**Results table: density of states near the Fermi level, change in volume per atom and distance to the site's neighbours of point defects in crystals that contain germanium**

The table below lists the density of states near the Fermi level, change in volume per atom and distance to the site's neighbours of 12 point defects in crystals that contain germanium, calculated with PBEsol in GPAW 26.7.0.

| crystal | crystal structure | defect | DOS within 0.4 eV of the Fermi level (states/eV per atom) | change in volume (%) | mean distance to neighbours (Å) |
|---|---|---|---|---|---|
| BeGeAsP | R3m | 14.3% S | 0.125 | −0.6 | 2.21 |
| Ge3Sn | P6_3mc | 4.17% Ga | 0.131 | −0.2 | 2.52 |
| GeSn | R-3m | 12.5% P | 0.171 | 0.1 | 2.60 |
| TaGe2 | P6_222 | As-doped, cell of 27 atoms | 0.327 | 0.1 | 2.78 |
| Hf3Ge2 | P4/mbm | 8.33% Zr | 0.627 | 0.2 | 2.79 |
| BaGe5 | Imma | 5% As | 0.297 | 0.5 | 2.65 |
| Si2GeSn | P3m1 | Pb-doped, cell of 36 atoms | 0.102 | 0.5 | 2.62 |
| Ge | diamond | S-doped, cell of 54 atoms | 0.114 | 0.7 | 2.52 |
| Si5Ge2C | Pmm2 | Sn-doped, cell of 32 atoms | 0.064 | 1.5 | 2.41 |
| VGe3 | Pm-3n | 12.5% Hf | 0.687 | 2.0 | 2.92 |
| Si2Ge3Sn | P3m1 | 16.7% Sb | 0.283 | 4.9 | 2.70 |
| MnAlGe | P4/nmm | 25% Mg | 0.504 | 5.3 | 2.69 |

Where distance to the site's neighbours is larger, density of states near the Fermi level is usually higher too. Compare Pb-doped Si2GeSn with Ge3Sn with 4.17% Ga. The distance to the site's neighbours of Pb-doped Si2GeSn is larger (2.62 Å against 2.52 Å), yet its density of states near the Fermi level (0.102 states/eV per atom) is lower than that of Ge3Sn with 4.17% Ga (0.131 states/eV per atom). Density of states near the Fermi level ranges from 0.064 states/eV per atom for Sn-doped Si5Ge2C up to 0.687 states/eV per atom for VGe3 with 12.5% Hf. With a distance to the site's neighbours of 2.78 Å for As-doped TaGe2 and 2.79 Å for Hf3Ge2 with 8.33% Zr, the two are close in distance to the site's neighbours. Their densities of states near the Fermi level, 0.327 states/eV per atom and 0.627 states/eV per atom, are not.